# Computed static permittivity, transverse speed of sound, effective hole mass and refractive index for crystals that contain niobium

For 7 crystals that contain niobium, the static permittivity, transverse speed of sound, effective hole mass and refractive index were calculated with PBEsol using VASP 6.6.1. The results are tabulated below.

| crystal | static relative permittivity | transverse speed of sound (km/s) | hole mass (mₑ) | long-wavelength refractive index |
|---|---|---|---|---|
| ScNbSiGeO8 (I-4m2) | 17.05 | 4.46 | 3.21 | 2.2 |
| YNbO4 (P2/c) | 17.11 | 3.51 | 1.72 | 2.2 |
| NbAlO4 (I-4m2) | 22.54 | 3.88 | 2.56 | 2.2 |
| NbBiO4 (I4_1/amd) | 88.10 | 2.28 | 0.64 | 2.3 |
| CaNbNO2 (P4mm) | 23.19 | 3.24 | 0.62 | 2.3 |
| KNbO2 (P6_3/mmc) | 11.41 | 4.21 | 0.52 | 2.9 |
| LiNbO2 (P6_3/mmc) | 14.48 | 4.35 | 0.64 | 2.9 |

Of the crystals in the table, ScNbSiGeO8 had the highest transverse speed of sound (4.46 km/s) and NbBiO4 the lowest transverse speed of sound (2.28 km/s). Crystals with a higher transverse speed of sound mostly had a lower static permittivity. One case ran the other way: ScNbSiGeO8, with the higher transverse speed of sound (4.46 km/s against 4.21 km/s for KNbO2), had a static permittivity of 17.05, higher than the 11.41 of KNbO2.